The table below lists the ionisation energy, electron affinity and minimum direct gap of 16 films with (100) faces, all calculated with PBEsol in Quantum ESPRESSO.

```
crystal          crystal structure                     film  ionisation energy (eV)  electron affinity (eV)  minimum direct gap (eV)
CsRbO2(100)                   Imm2                    4.2 Å                   2.008                    0.94                    1.064
Al2O3(100)                    C2/m                   22.9 Å                   6.816                    2.50                    4.581
HfTiO4(100)                 Pmn2_1                    3.9 Å                   7.617                    3.26                    4.362
Si3Ge(100)                  Pmn2_1          5.8 Å, H-capped                   4.749                    3.36                    1.391
ZrTiO4(100)                  I-4m2                    3.9 Å                   7.211                    3.56                    3.957
AlIn4SbP4(100)                 I-4                    9.3 Å                   4.563                    3.68                    1.017
Mg3Br4F2(100)               I4/mmm                   11.6 Å                   7.270                    3.84                    3.431
Mg4ZnO5(100)                  C2/m                   12.9 Å                   4.309                    4.06                    0.257
Ga5SbAs2P2(100)              I-4m2                    8.0 Å                   4.647                    4.10                    0.690
GaInAs2(100)                     –  12 Å, As at the surface                   4.997                    4.11                    0.889
Cd2HgSe2S(100)                Imm2                    6.4 Å                   5.537                    4.41                    1.126
ZnCd2Hg2S5(100)               Imm2                    8.1 Å                   5.705                    4.58                    1.127
In5As4P(100)                 I-4m2                    6.4 Å                   4.943                    4.58                    0.882
GaInN2(100)                 Pmn2_1                    6.7 Å                   5.564                    4.63                    0.968
Hg5SeS4(100)                 I-4m2                    8.4 Å                   5.439                    4.83                    0.613
ZnSb2O6(100)              P4_2/mnm                    4.7 Å                   7.821                    6.15                    1.675
```

Looking at minimum direct gap alone, Al2O3(100) leads with 4.581 eV, and Mg4ZnO5(100) trails with 0.257 eV. As a rule, minimum direct gap and ionisation energy rise together in this table. The tendency has exceptions, among them CsRbO2(100) and Hg5SeS4(100). Although the minimum direct gap of CsRbO2(100) is larger, at 1.064 eV against 0.613 eV, its ionisation energy is lower: 2.008 eV against 5.439 eV. Split the table in two. The 6 crystals that contain oxygen average 2.649 eV in minimum direct gap, the remainder 1.213 eV.